Densities of states near the Fermi level for a set of crystals of space group I4mm

The table lists the densities of states near the Fermi level of 16 crystals of space group I4mm, calculated with r2SCAN in VASP 6.6.1. A separate method, PBEsol, was used to relax the structures first. Only the mean atomic mass is taken from the formula. The calculations do not supply it.

<table>
<tr><th>crystal</th><th>DOS within 0.2 eV of the Fermi level (states/eV per atom)</th><th>mean atomic mass (u)</th></tr>
<tr><td>KLaIrO4</td><td>0.52</td><td>62.03</td></tr>
<tr><td>Ta2VSiC2</td><td>0.33</td><td>77.49</td></tr>
<tr><td>InAuSi</td><td>0.40</td><td>113.29</td></tr>
<tr><td>KScIrO4</td><td>0.64</td><td>48.61</td></tr>
<tr><td>TaVS5</td><td>0.54</td><td>56.03</td></tr>
<tr><td>LuInRh2Bi</td><td>0.40</td><td>140.92</td></tr>
<tr><td>HfTiAg</td><td>0.42</td><td>111.41</td></tr>
<tr><td>SnPbSO2</td><td>0.31</td><td>77.99</td></tr>
<tr><td>In2Ni3Au</td><td>0.62</td><td>100.45</td></tr>
<tr><td>SnPbSeO2</td><td>0.38</td><td>87.38</td></tr>
<tr><td>In2Ni3Ag</td><td>0.61</td><td>85.60</td></tr>
<tr><td>CaCuPbO4</td><td>0.27</td><td>53.55</td></tr>
<tr><td>LaIn2SiGe</td><td>0.52</td><td>93.85</td></tr>
<tr><td>SnPbTeO2</td><td>0.28</td><td>97.10</td></tr>
<tr><td>LuMn2AlAs</td><td>0.54</td><td>77.35</td></tr>
<tr><td>BaIrPbO4</td><td>0.43</td><td>85.82</td></tr>
</table>

The density of states near the Fermi level gives no clear guide to the mean atomic mass here. The mean density of states near the Fermi level is 0.33 states/eV per atom among the 5 crystals that contain lead and 0.50 states/eV per atom among the rest. Across SnPbSO2 0.31 states/eV per atom, SnPbSeO2 0.38 states/eV per atom, SnPbTeO2 0.28 states/eV per atom, where one element moves down its group, the density of states near the Fermi level shows no steady trend.